### Calculated maximum atomic spin moment, maximum shift of a host atom and gap between filled and empty levels of point defects in crystals that contain nitrogen

We calculated the maximum atomic spin moment, maximum shift of a host atom and gap between filled and empty levels of 6 point defects in crystals that contain nitrogen with PBE, using VASP, and the results are collected in the following table.

| crystal | crystal structure | defect | max. spin moment of an atom (μB) | max. shift of a host atom (Å) | gap between filled and empty levels (eV) |
|---|---|---|---|---|---|
| Ga2PN | P3m1 | P vacancy (site 1 of 3), cell of 35 atoms | 0.21 | 0.3 | 0.000 |
| AlBN2 | Cm | N vacancy (site 3 of 4), −0.5% biaxial strain in the (001) plane, cell of 31 atoms | 0.15 | 0.6 | 0.250 |
| CaCN2 | R-3m | N-on-C antisite, cell of 32 atoms | 0.30 | 0.0 | 0.000 |
| Si3N4 | P6_3/m | N interstitial, cell of 29 atoms | 0.29 | 0.8 | 0.701 |
| Al3PN2 | Imm2 | P vacancy, cell of 29 atoms | 0.04 | 0.4 | 0.000 |
| Al2GaN3 | Cmc2_1 | N-on-Al antisite (site 2 of 2), cell of 24 atoms | 0.16 | 0.3 | 0.059 |

The gap between filled and empty levels tends to be larger where the maximum shift of a host atom is larger, although the trend is not strict. One departure from the trend involves the P vacancy in Al3PN2 and the N-on-Al antisite in Al2GaN3: the P vacancy in Al3PN2 has the larger maximum shift of a host atom of the two (0.4 Å versus 0.3 Å) but the smaller gap between filled and empty levels (0.000 eV versus 0.059 eV).